Summary of distance to the site's neighbours and substitution energy for gallium-doped crystals

Listed below are 10 gallium-doped crystals together with their distance to the site's neighbours and substitution energy. These values were obtained from PET-OMat-S calculations in UPET 0.3.1.

```
crystal,crystal structure,defect,mean distance to neighbours (Å),substitution energy (eV)
SiGeO4,I-4,"Ga-doped, cell of 30 atoms",1.838,1.506
TiTaAl4,Amm2,"Ga-doped, cell of 36 atoms",2.851,0.147
MgSiO3,R32,"Ga-doped, cell of 40 atoms",2.013,3.217
Si6Ge5C,Cm,"Ga-doped, cell of 36 atoms",2.418,0.121
CaNiGe,P4/nmm,"Ga-doped, cell of 24 atoms",2.468,0.304
ZrHfAl4C5,R3m,"Ga-doped, cell of 33 atoms",2.059,1.236
In6AsP5,C222,"Ga-doped, cell of 24 atoms",2.453,-0.217
SiGeN2O,Cm,"Ga-doped, cell of 30 atoms",1.886,3.186
Al7Co,P2/m,"Ga-doped, cell of 32 atoms",2.854,0.080
NbN,NiAs type,"Ga-doped, cell of 48 atoms",2.290,3.054
```

At 2.854 Å, the distance to the site's neighbours of Ga-doped Al7Co is the largest in this set. That of Ga-doped SiGeO4, at 1.838 Å, is the smallest. The data indicate that substitution energy and distance to the site's neighbours tend to move in opposite directions. A higher substitution energy is mostly accompanied by a smaller distance to the site's neighbours. The tendency is not followed by Ga-doped TiTaAl4 and Ga-doped In6AsP5. Here Ga-doped TiTaAl4 has the higher substitution energy, 0.147 eV compared with -0.217 eV, while its distance to the site's neighbours of 2.851 Å is larger than the value of 2.453 Å for Ga-doped In6AsP5. Defect energies are stated for neutral defects, with atoms exchanged with the pure elements.